Below are 14 point defects in crystals that contain ruthenium. For each, the table gives distance to the site's neighbours, change in volume per atom and substitution energy as calculated with PET-OMAD-S in UPET.

| crystal | crystal structure | defect | mean distance to neighbours (Å) | change in volume (%) | substitution energy (eV) |
|---|---|---|---|---|---|
| Ni2Ir3RuSi3 | P3m1 | Al-doped, cell of 36 atoms | 2.618 | 0.61 | 0.763 |
| TiNbAl2Ru4 | R-3m | Ta-doped, cell of 32 atoms | 2.632 | -0.02 | -0.274 |
| RuB2 | Pmmn | P-doped, cell of 24 atoms | 2.040 | 3.58 | 1.060 |
| TiRuGe | P4/nmm | Zn-doped, cell of 24 atoms | 2.673 | 0.10 | 1.485 |
| RuSi | P2_13 | P-doped, cell of 32 atoms | 2.711 | 0.26 | 0.256 |
| IrRu | R-3m | Pt-doped, cell of 32 atoms | 2.711 | 0.33 | -0.029 |
| TaNb2Ru2W | P4mm | Hf-doped, cell of 24 atoms | 2.785 | 0.58 | -0.220 |
| RuAs2 | Pnnm | Si-doped, cell of 24 atoms | 2.442 | -0.59 | 0.237 |
| RuBiO3 | R3c | Mg-doped, cell of 30 atoms | 2.192 | -1.45 | -2.590 |
| RuGe | P2_13 | Sb-doped, cell of 32 atoms | 2.842 | 1.53 | 0.889 |
| RuO2 | P4_2/mnm | Sb-doped, cell of 24 atoms | 2.014 | 2.25 | -0.334 |
| YRu3B2 | Cmmm | Zr-doped, −1.6% biaxial strain in the (10-10) plane, cell of 36 atoms | 3.091 | -0.22 | 0.087 |
| Ru4AsP | P4mm | Zn-doped, cell of 24 atoms | 2.593 | -0.42 | 1.279 |
| Ga4CuRu | Pmmm | Mo-doped, cell of 24 atoms | 2.598 | 1.49 | 1.338 |

The highest substitution energy is that of Zn-doped TiRuGe, at 1.485 eV. The lowest substitution energy is that of Mg-doped RuBiO3, at -2.590 eV. There is no clear link between substitution energy and change in volume per atom here. All defects are neutral. Energies refer to exchange of atoms with the pure elements.